This table holds 12 crystals that contain nickel. Each row gives the density and formation energy, calculated with PBE in VASP 6.6.1.

```
crystal      structure  density (g/cm³)  formation energy (eV/atom)
FeNiPtRe          Pmmm            15.71                        0.06
InNiAu        P6_3/mmc            11.90                        0.02
Co3Ni3Mo2         P4mm             9.62                        0.01
Ni3Ag3Sn2           Pm             9.37                        0.02
CrNi6Mo         P2_1/m             9.03                       -0.05
Fe2Co3Ni3         Pmmm             8.72                       -0.05
MgMn3Ni8Sn4      Pm-3m             8.35                       -0.20
InNiCuSn        Pmn2_1             8.29                        0.06
Ni3PtSi4            Pm             7.70                       -0.54
AlNi2Cu2        I4/mmm             7.65                       -0.27
NiIr2Si6          Immm             7.60                       -0.47
MnNiF4            Cmmm             4.24                       -2.06
```

Crystals with a higher density mostly have a higher formation energy as well. An exception is Co3Ni3Mo2 against InNiCuSn. Its density is higher (9.62 g/cm³ against 8.29 g/cm³), yet its formation energy is lower (0.01 eV/atom against 0.06 eV/atom).